Results for crystals that contain silver: densities of states near the Fermi level

For 11 crystals that contain silver we compute the densities of states near the Fermi level with PBE in GPAW 26.7.0. The table gives the values. We first relax all structures with LDA and then run the calculations on them. The column for the mean atomic mass follows from each formula and needs no calculation.

```
crystal           DOS within 0.2 eV of the Fermi level (states/eV per atom)  mean atomic mass (u)
Ag2F (CdI2 type)                                                      0.117                    78
CdAg3 (I4/mmm)                                                        0.261                   109
Cu5AgSn2 (Pm)                                                         0.263                    83
MgAg (CsCl type)                                                      0.272                    66
Cu3Ag3Sb2 (Pmm2)                                                      0.283                    95
In3Ag2Au (Amm2)                                                       0.292                   126
Hf3Ag3Sn2 (P4mm)                                                      0.314                   137
Zr3Ag3Sn2 (P4mm)                                                      0.406                   104
Ag2AuSb3 (Amm2)                                                       0.438                   130
Ta3Ag3Sn2 (P4mm)                                                      0.537                   138
AgPtPb (Imma)                                                         0.635                   170
```

In most cases a higher mean atomic mass comes with a higher density of states near the Fermi level. CdAg3 departs from this tendency. Its mean atomic mass is higher than that of MgAg (109 u against 66 u), but its density of states near the Fermi level is lower (0.261 states/eV per atom against 0.272 states/eV per atom). In3Ag2Au and Zr3Ag3Sn2 also depart from the tendency. In3Ag2Au has the higher mean atomic mass of the two, at 126 u against 104 u, yet its density of states near the Fermi level of 0.292 states/eV per atom is lower than the 0.406 states/eV per atom of Zr3Ag3Sn2. The largest value of the density of states near the Fermi level belongs to AgPtPb (0.635 states/eV per atom) and the smallest to Ag2F (0.117 states/eV per atom). Close values of the mean atomic mass (137 u for Hf3Ag3Sn2, 138 u for Ta3Ag3Sn2) do not bring close values of the density of states near the Fermi level, which are 0.314 states/eV per atom and 0.537 states/eV per atom.